Table of density, band gap and lattice parameter a for crystals of space group R32

This table contains calculated density, band gap and lattice parameter a for 11 crystals of space group R32. Method: r2SCAN+D3(BJ)-ATM. Program: the unnamed code. The mean atomic mass follows directly from the formula of each crystal and is not a result of the calculations. Calculations of this kind do not show whether all of these crystals can be made. Some exist only on paper.

<table>
<tr><th>crystal</th><th>density (g/cm³)</th><th>mean atomic mass (u)</th><th>band gap (eV)</th><th>a (Å)</th></tr>
<tr><td>LaScAl2O6</td><td>5.435</td><td>33.4</td><td>4.23</td><td>5.2435</td></tr>
<tr><td>BaTiAl2O6</td><td>5.207</td><td>33.5</td><td>1.88</td><td>5.2736</td></tr>
<tr><td>BaZrAl2O6</td><td>5.836</td><td>37.9</td><td>3.54</td><td>5.3342</td></tr>
<tr><td>BaHfAl2O6</td><td>7.204</td><td>46.6</td><td>3.80</td><td>5.3283</td></tr>
<tr><td>LaAl2BiO6</td><td>7.679</td><td>49.8</td><td>3.24</td><td>5.3532</td></tr>
<tr><td>GaIn3O6</td><td>7.125</td><td>51.0</td><td>1.97</td><td>5.3771</td></tr>
<tr><td>LaLuGa2O6</td><td>8.127</td><td>54.9</td><td>4.58</td><td>5.4486</td></tr>
<tr><td>GaInS3</td><td>4.662</td><td>56.1</td><td>0.98</td><td>6.3678</td></tr>
<tr><td>GaInSe3</td><td>5.984</td><td>84.3</td><td>0.00</td><td>6.7074</td></tr>
<tr><td>Ag5Sn</td><td>10.137</td><td>109.7</td><td>0.00</td><td>5.0923</td></tr>
<tr><td>GaInTe3</td><td>6.301</td><td>113.5</td><td>0.00</td><td>7.2695</td></tr>
</table>

Where the mean atomic mass is higher, the band gap is mostly smaller. Against the trend, LaLuGa2O6, although its mean atomic mass (54.9 u) is higher than that of BaTiAl2O6 (33.5 u), has a band gap of 4.58 eV, which is larger than the 1.88 eV of BaTiAl2O6.